Calculated elastic constant C12 and elastic constant C11 for a set of crystals of four elements

Below are 12 crystals of four elements with their elastic constant C12 and elastic constant C11. The values were calculated with MACE-MPA-0, using MACE.

```
crystal,C12 (GPa),C11 (GPa)
La2YAl3O9 (P4/mmm),129,333.4
CoNi2PtMo4 (P4/mmm),241,330.3
Y2ScInN4 (R-3m),98,329.3
Li2ScTaIr4 (R-3m),132,300.0
Ba4Zr5PbO15 (P4/mmm),87,286.5
Co5Pd3SiGe3 (P3m1),196,249.1
SrZrAl2O6 (P-3m1),119,174.2
NiCuAgSn (R3m),100,165.3
Mn2AlGaGe2 (P4mm),49,156.0
LiTi4TlO8 (F-43m),100,149.6
Zn3Cd2Se2S3 (R3m),44,84.4
Al4SbAsN2 (P3m1),9,68.3
```

Crystals with a higher elastic constant C11 mostly have a higher elastic constant C12 as well, though not without exceptions. Compare Y2ScInN4 with Co5Pd3SiGe3: elastic constant C11 329.3 GPa against 249.1 GPa, elastic constant C12 98 GPa against 196 GPa. The elastic constant C11 of Y2ScInN4 is higher, and still its elastic constant C12 is lower.

The same kind of exception occurs for Ba4Zr5PbO15 and NiCuAgSn. Although Ba4Zr5PbO15 has the higher elastic constant C11 of the two (286.5 GPa against 165.3 GPa), its elastic constant C12 is lower: 87 GPa against 100 GPa. Close in elastic constant C11 (330.3 GPa for CoNi2PtMo4, 329.3 GPa for Y2ScInN4), the two differ clearly in elastic constant C12: 241 GPa and 98 GPa. Of the crystals in the table, CoNi2PtMo4 has the highest elastic constant C12, 241 GPa, and Al4SbAsN2 the lowest elastic constant C12, 9 GPa.